Here we look at 8 point defects in crystals that contain tungsten. Their outward shift of the neighbours and defect formation energy were calculated with SevenNet-l3i5, using SevenNet 0.13.0, and are given in the table.

<table>
<tr><th>crystal</th><th>crystal structure</th><th>defect</th><th>mean outward shift of neighbours (Å)</th><th>defect formation energy (eV)</th></tr>
<tr><td>WSeS</td><td>–</td><td>S-on-Se antisite, sheet, cell of 36 atoms</td><td>-0.004</td><td>-0.4</td></tr>
<tr><td>WMoSi4</td><td>Cmmm</td><td>W-on-Mo antisite, cell of 36 atoms</td><td>0.010</td><td>0.5</td></tr>
<tr><td>TaWN2</td><td>Imm2</td><td>Ta vacancy, cell of 31 atoms</td><td>0.016</td><td>1.7</td></tr>
<tr><td>Nb3WC4</td><td>Pm-3m</td><td>Nb-on-W antisite, cell of 32 atoms</td><td>0.037</td><td>-1.7</td></tr>
<tr><td>Zr2W2C3</td><td>R3m</td><td>C vacancy (site 1 of 3), cell of 27 atoms</td><td>0.047</td><td>1.4</td></tr>
<tr><td>NbWTe4</td><td>–</td><td>Nb vacancy, sheet, cell of 35 atoms</td><td>0.068</td><td>2.1</td></tr>
<tr><td>TaWCN</td><td>Pmm2</td><td>W vacancy, cell of 31 atoms</td><td>0.071</td><td>2.0</td></tr>
<tr><td>Hf4WC5</td><td>R-3m</td><td>Hf vacancy (site 1 of 2), cell of 29 atoms</td><td>0.093</td><td>7.0</td></tr>
</table>

The Hf vacancy in Hf4WC5 comes out with the largest outward shift of the neighbours in the table, 0.093 Å, while the S-on-Se antisite in WSeS has the smallest, -0.004 Å. Most of the time, the crystals whose outward shift of the neighbours is larger are also the ones whose defect formation energy is higher. One case that goes against this is the Nb-on-W antisite in Nb3WC4 compared with the W-on-Mo antisite in WMoSi4. With an outward shift of the neighbours of 0.037 Å against 0.010 Å, the Nb-on-W antisite in Nb3WC4 has the larger outward shift of the neighbours, but its defect formation energy of -1.7 eV is lower than the 0.5 eV of the W-on-Mo antisite in WMoSi4.